Below are the change in volume per atom and distance to the site's neighbours of 18 point defects in crystals that contain phosphorus. They were calculated with PET-MAD-S 1.6. The program was UPET.

| crystal | crystal structure | defect | change in volume (%) | mean distance to neighbours (Å) |
|---|---|---|---|---|
| Al5AsP4 | I-4m2 | Sb-doped, cell of 30 atoms | 2.5 | 2.5784 |
| AlGa3PN3 | P3m1 | In-doped, cell of 32 atoms | 2.1 | 2.1530 |
| Al3Ga2P5 | Imm2 | Sn-doped, cell of 30 atoms | 1.5 | 2.5032 |
| MoP2 | Cmc2_1 | Se-doped, cell of 36 atoms | 1.0 | 2.2897 |
| Ta2Nb2AsP3 | Pmm2 | 16.7% Si | 0.8 | 2.5643 |
| GaP | zinc blende | Si-doped, cell of 32 atoms | 0.7 | 2.3486 |
| TaP | I4_1md | 25% Nb | 0.6 | 2.5381 |
| AlInSbP | R3m | Si-doped, cell of 28 atoms | 0.6 | 2.5337 |
| AlIn5P6 | Pm | S-doped, cell of 24 atoms | 0.3 | 2.6429 |
| Al2AsP | Cm | Ge-doped, cell of 48 atoms | 0.3 | 2.3915 |
| MoP | P6_3/mmc | 6.25% S | 0.0 | 2.4474 |
| Al3Ga3Sb2P4 | Pmm2 | 16.7% Ge | 0.0 | 2.5062 |
| GaAlP2 | Pm | 12.5% Zn | -0.1 | 2.3490 |
| AlInP2 | P3m1 | 11.1% Zn | -0.2 | 2.4247 |
| Ga4PN3 | P-43m | S-doped, cell of 32 atoms | -0.3 | 2.2681 |
| InPt5P | P4/mmm | Ag-doped, cell of 28 atoms | -0.4 | 2.8575 |
| In2B2AsP3 | Pm | Zn-doped, cell of 32 atoms | -2.3 | 2.3115 |
| Mg2SnPCl3 | P4/mmm | Al-doped, cell of 28 atoms | -3.3 | 2.4983 |

The distance to the site's neighbours ranges from 2.1530 Å for In-doped AlGa3PN3 to 2.8575 Å for Ag-doped InPt5P. Sorting these crystals by change in volume per atom gives no clear pattern in the distance to the site's neighbours. The 6 crystals that contain gallium have a mean distance to the site's neighbours of 2.3547 Å. The remaining crystals have a mean of 2.5065 Å.